Mean nearest-neighbour distance and band gap of films with (11-20) faces

This table covers 10 films with (11-20) faces. For each, the mean nearest-neighbour distance and band gap were computed with PBE. GPAW 26.7.0 was used.

```
crystal            crystal structure                    film  mean nearest-neighbour distance (Å)  band gap (eV)
ZrMoN2(11-20)                  P-6m2                   3.7 Å                                 2.04          0.000
TaCu(11-20)                  WC type                   7.0 Å                                 2.61          0.000
TiS(11-20)                   WC type                   8.2 Å                                 2.43          0.000
TaAl(11-20)                  WC type                   7.3 Å                                 2.78          0.000
Cr2W3N5(11-20)                     –  7 Å, Cr at the surface                                 2.10          0.000
Cd2SeS(11-20)                   R-3m                   7.9 Å                                 2.59          0.253
Ge2SnTeSe2(11-20)               P3m1                   8.3 Å                                 2.68          0.791
LiGaAsI(11-20)                   R3m                  10.4 Å                                 2.56          1.047
InAs(11-20)                 wurtzite                   6.5 Å                                 2.66          1.067
Sr2ClF3(11-20)                   R3m                   4.2 Å                                 2.43          5.075
```

The mean nearest-neighbour distance and the band gap are not related in any clear way here.